Here we look at 9 crystals of four elements. For each one, the table gives the maximum zone-centre phonon frequency without LO shift, elastic constant C11, elastic constant C13 and transverse speed of sound as calculated with SevenNet-0 using SevenNet 0.13.0.

| crystal | max. phonon at Γ, no LO shift (cm⁻¹) | C11 (GPa) | C13 (GPa) | transverse speed of sound (km/s) |
|---|---|---|---|---|
| Al3NiRhIr (P3m1) | 267.4 | 253.4 | 154.85 | 1.64 |
| Co3W3Si2Ge (P-62m) | 376.4 | 299.2 | 204.74 | 1.97 |
| KAuSeO6 (P312) | 628.9 | 128.5 | 19.79 | 2.01 |
| ScZn2Al3O8 (R-3m) | 690.6 | 292.6 | 102.48 | 4.30 |
| Ba2Hf2SO5 (I4/mmm) | 691.9 | 292.8 | 73.83 | 3.27 |
| LaYGa2O6 (P-3m1) | 697.3 | 191.8 | 135.89 | 3.00 |
| NbMo2CN2 (P3m1) | 724.9 | 432.3 | 184.75 | 3.56 |
| SrCaSn2O6 (P4/mmm) | 746.5 | 271.8 | 77.00 | 3.75 |
| Sr3Hf2NbO9 (P-3m1) | 759.1 | 248.7 | 119.07 | 3.28 |

Next, compare maximum zone-centre phonon frequency without LO shift and transverse speed of sound. In this table, a higher maximum zone-centre phonon frequency without LO shift usually goes along with a higher transverse speed of sound. Not every pair follows it. Compare Sr3Hf2NbO9 and ScZn2Al3O8: the maximum zone-centre phonon frequency without LO shift of Sr3Hf2NbO9 is 759.1 cm⁻¹, that of ScZn2Al3O8 is 690.6 cm⁻¹, but for the transverse speed of sound we find 3.28 km/s for Sr3Hf2NbO9 and 4.30 km/s for ScZn2Al3O8, so the transverse speed of sound of Sr3Hf2NbO9 is lower.